The following band gaps of 8 crystals that contain lutetium were calculated with GPAW at the HSE06@PBE level. All crystal structures are those relaxed with PBEsol before the present runs. Mean atomic masses are taken from the formulas, not from the calculations.

\begin{tabular}{lrrr}
\hline
crystal & structure & band gap (eV) & mean atomic mass (u) \\
\hline
LaLuAl2O6 & Fm-3m & 5.0 & 46 \\
LuYBi2O6 & P3m1 & 3.3 & 78 \\
LaLuO3 & Pnma & 7.5 & 72 \\
RbLuS2 & R-3m & 3.3 & 81 \\
LuGaO3 & P6\_3/mmc & 4.4 & 59 \\
CsLuS2 & P6\_3/mmc & 3.1 & 93 \\
Lu3AlO6 & Pm & 3.8 & 65 \\
LuGaO3 & C2/m & 4.8 & 59 \\
\hline
\end{tabular}

Where the mean atomic mass is higher, the band gap is mostly smaller. The tendency does not hold for LaLuO3 and LuGaO3 (P6_3/mmc). With a higher mean atomic mass (72 u against 59 u), LaLuO3 still has a larger band gap (7.5 eV against 4.4 eV). Among these crystals, the largest band gap belongs to LaLuO3 and the smallest band gap to CsLuS2.